Point defects in crystals that contain selenium: calculated substitution energy and distance to the site's neighbours

We calculated the substitution energy and distance to the site's neighbours of 17 point defects in crystals that contain selenium at the MACE-MPA-0+D3(BJ) level with MACE 0.3.16. The values are listed in the table below.

```
crystal     crystal structure                             defect  substitution energy (eV)  mean distance to neighbours (Å)
Sb4Se3S3               Pmc2_1         Te-doped, cell of 40 atoms                     0.456                           3.0961
In6TeSe3S2                  –  Bi-doped, sheet, cell of 36 atoms                     1.828                           2.8777
Mo2TeSe2S                P3m1         Sb-doped, cell of 36 atoms                     0.532                           2.7655
Ga3InTeSe3               P3m1         Sb-doped, cell of 32 atoms                     1.546                           2.7600
TiSnSe4                  P3m1         Ga-doped, cell of 24 atoms                     2.284                           2.6593
GaInTeSe                 P3m1         Sb-doped, cell of 32 atoms                     0.972                           2.6437
Hf2SnSe3S3               P3m1         In-doped, cell of 36 atoms                     0.106                           2.6241
W2SeS3                   P3m1         In-doped, cell of 24 atoms                     3.773                           2.5764
MoSeS                   P-6m2         As-doped, cell of 36 atoms                     1.271                           2.5393
WSe2                 P6_3/mmc          S-doped, cell of 24 atoms                    -0.525                           2.4557
Mo2TeSeS2                P3m1          P-doped, cell of 24 atoms                     1.182                           2.4205
MoTeSe                  P-6m2          P-doped, cell of 24 atoms                     1.168                           2.4194
Ga4TeSe3                 P3m1          S-doped, cell of 32 atoms                    -0.159                           2.3916
W2Mo2Se5S3               P3m1         Cr-doped, cell of 36 atoms                     1.151                           2.3856
WMoSeS3                  P3m1          V-doped, cell of 24 atoms                     0.065                           2.3652
Zn6TeSe3S2                 Pm          P-doped, cell of 24 atoms                     1.211                           2.3062
Sn4SeS7                    Pm          N-doped, cell of 24 atoms                     2.710                           2.2011
```

Across the table, the substitution energy is highest for In-doped W2SeS3 (3.773 eV) and lowest for S-doped WSe2 (-0.525 eV). We find no consistent trend linking the substitution energy to the distance to the site's neighbours among the entries listed. Ga-doped TiSnSe4 and In-doped Hf2SnSe3S3 have almost the same distance to the site's neighbours (2.6593 Å and 2.6241 Å) but clearly different values of substitution energy (2.284 eV and 0.106 eV). Defect energies are reported for neutral defects, with atoms exchanged with the pure elements.